We calculated the maximum zone-centre phonon frequency without LO shift and elastic constant C44 of 10 crystals of space group P3m1 with PET-OMat-S+D3(BJ), using UPET 0.3.1, and collected the results in the table below.

| crystal | max. phonon at Γ, no LO shift (cm⁻¹) | C44 (GPa) |
|---|---|---|
| ScInN2 | 569.31 | 48.07 |
| AlGa2In3As6 | 352.06 | 24.64 |
| ZrHf2Se2S4 | 335.77 | 14.80 |
| NaLi5Bi2 | 382.64 | 13.83 |
| Al3Ga5S8 | 455.65 | 11.37 |
| Hg3TeSeS | 258.04 | 10.19 |
| AlGa2InTe4 | 376.47 | 9.02 |
| MgMnTe2 | 253.30 | 7.76 |
| HgPbSe2 | 168.23 | 4.74 |
| CdHgTeS | 257.47 | 0.42 |

Crystals with a higher elastic constant C44 mostly showed a higher maximum zone-centre phonon frequency without LO shift as well. One deviation concerned AlGa2In3As6 and Al3Ga5S8. Although AlGa2In3As6 had the higher elastic constant C44, with 24.64 GPa against 11.37 GPa, its maximum zone-centre phonon frequency without LO shift (352.06 cm⁻¹) was lower than that of Al3Ga5S8 (455.65 cm⁻¹). The 3 crystals that contain indium had a mean elastic constant C44 of 27.24 GPa, compared with 9.02 GPa for the others. The highest elastic constant C44 in the table was found for ScInN2, at 48.07 GPa, and the lowest for CdHgTeS, at 0.42 GPa.